# Mean nearest-neighbour distance and maximum zone-centre phonon frequency without LO shift for crystals that contain bismuth

This table holds mean nearest-neighbour distance and maximum zone-centre phonon frequency without LO shift of 9 crystals that contain bismuth. None of it is measured. I calculated everything with PBE in Quantum ESPRESSO.

```json
[
  {"crystal": "Bi4PClO4", "structure": "C2/m", "mean nearest-neighbour distance (Å)": 2.403, "max. phonon at Γ, no LO shift (cm⁻¹)": 477.26},
  {"crystal": "BiF3", "structure": "Fm-3m", "mean nearest-neighbour distance (Å)": 2.504, "max. phonon at Γ, no LO shift (cm⁻¹)": 329.45},
  {"crystal": "LiBiSe3", "structure": "R-3c", "mean nearest-neighbour distance (Å)": 2.553, "max. phonon at Γ, no LO shift (cm⁻¹)": 382.31},
  {"crystal": "RhBi", "structure": "NiAs type", "mean nearest-neighbour distance (Å)": 2.802, "max. phonon at Γ, no LO shift (cm⁻¹)": 190.04},
  {"crystal": "PtBi", "structure": "NiAs type", "mean nearest-neighbour distance (Å)": 2.850, "max. phonon at Γ, no LO shift (cm⁻¹)": 159.76},
  {"crystal": "YBi", "structure": "rock salt", "mean nearest-neighbour distance (Å)": 3.163, "max. phonon at Γ, no LO shift (cm⁻¹)": 138.16},
  {"crystal": "BiTe", "structure": "rock salt", "mean nearest-neighbour distance (Å)": 3.246, "max. phonon at Γ, no LO shift (cm⁻¹)": 91.33},
  {"crystal": "La4Bi3Sb", "structure": "Pm-3m", "mean nearest-neighbour distance (Å)": 3.312, "max. phonon at Γ, no LO shift (cm⁻¹)": 117.45},
  {"crystal": "K5Ca2Bi3", "structure": "I4/mmm", "mean nearest-neighbour distance (Å)": 3.552, "max. phonon at Γ, no LO shift (cm⁻¹)": 161.23}
]
```

Bi4PClO4 has the highest maximum zone-centre phonon frequency without LO shift in the table, 477.26 cm⁻¹. BiTe has the lowest, 91.33 cm⁻¹. Crystals with a higher maximum zone-centre phonon frequency without LO shift mostly have a smaller mean nearest-neighbour distance. K5Ca2Bi3 and YBi go against this. K5Ca2Bi3 has the higher maximum zone-centre phonon frequency without LO shift (161.23 cm⁻¹ against 138.16 cm⁻¹), yet its mean nearest-neighbour distance is larger: 3.552 Å against 3.163 Å. PtBi and K5Ca2Bi3 have nearly the same maximum zone-centre phonon frequency without LO shift, 159.76 cm⁻¹ and 161.23 cm⁻¹, but clearly different mean nearest-neighbour distances: 2.850 Å and 3.552 Å.